# Maximum shift of a host atom, defect formation energy, outward shift of the neighbours and gap between filled and empty levels of point defects in crystals that contain sulfur

For 13 point defects in crystals that contain sulfur I calculated the maximum shift of a host atom, defect formation energy, outward shift of the neighbours and gap between filled and empty levels with PBE, using VASP. The results are in the table below.

| crystal | crystal structure | defect | max. shift of a host atom (Å) | defect formation energy (eV) | mean outward shift of neighbours (Å) | gap between filled and empty levels (eV) |
|---|---|---|---|---|---|---|
| Li5CuSO2 | P4/mmm | Li-on-Cu antisite, cell of 36 atoms | 0.04 | -1.544 | 0.0 | 2.5 |
| Mg2Zn3S5 | R3m | Zn-on-Mg antisite (site 1 of 2), cell of 30 atoms | 0.08 | 1.187 | -0.1 | 2.2 |
| MgZn2CdS4 | Pm | Mg-on-Zn antisite (site 1 of 2), cell of 32 atoms | 0.08 | -1.222 | 0.1 | 2.0 |
| Mg3Zn3SeS5 | P3m1 | Zn-on-Mg antisite (site 3 of 3), cell of 36 atoms | 0.08 | 1.253 | -0.1 | 1.7 |
| AlGaS3 | C2/m | S vacancy (next to 1 Al and 2 Ga), cell of 29 atoms | 0.52 | 1.674 | -0.2 | 1.3 |
| Mg2TeS | P-4m2 | Te vacancy, cell of 31 atoms | 0.37 | 3.229 | -0.4 | 1.2 |
| Mg3Cd3Te2SeS3 | P31m | Se-on-Te antisite, cell of 36 atoms | 0.15 | -0.737 | -0.1 | 1.1 |
| LiPS3 | C2/m | P-on-Li antisite, cell of 30 atoms | 0.27 | 3.584 | 0.0 | 0.9 |
| ZnCd2Se2S | Imm2 | Se-on-S antisite, cell of 30 atoms | 0.11 | 0.042 | 0.1 | 0.7 |
| Cd2SeS | R3m | Se-on-S antisite, cell of 28 atoms | 0.09 | 0.007 | 0.1 | 0.6 |
| Cd5HgTe3S3 | Pm | Te vacancy (site 2 of 3), cell of 23 atoms | 0.80 | 2.262 | -0.1 | 0.4 |
| Sb4Te3S3 | – | Te vacancy (site 2 of 3), sheet, cell of 19 atoms | 0.52 | 1.247 | -0.1 | 0.3 |
| ZnIn2S4 | spinel | Zn-on-In antisite, cell of 28 atoms | 0.10 | 1.288 | -0.1 | 0.0 |

I see a general tendency for a larger maximum shift of a host atom to go with a higher defect formation energy. One exception is the Se-on-Te antisite in Mg3Cd3Te2SeS3: its maximum shift of a host atom is larger than that of the Zn-on-Mg antisite in Mg3Zn3SeS5 (0.15 Å against 0.08 Å), yet its defect formation energy is lower (-0.737 eV against 1.253 eV).

Defect energies are for neutral defects, with atoms exchanged with the pure elements.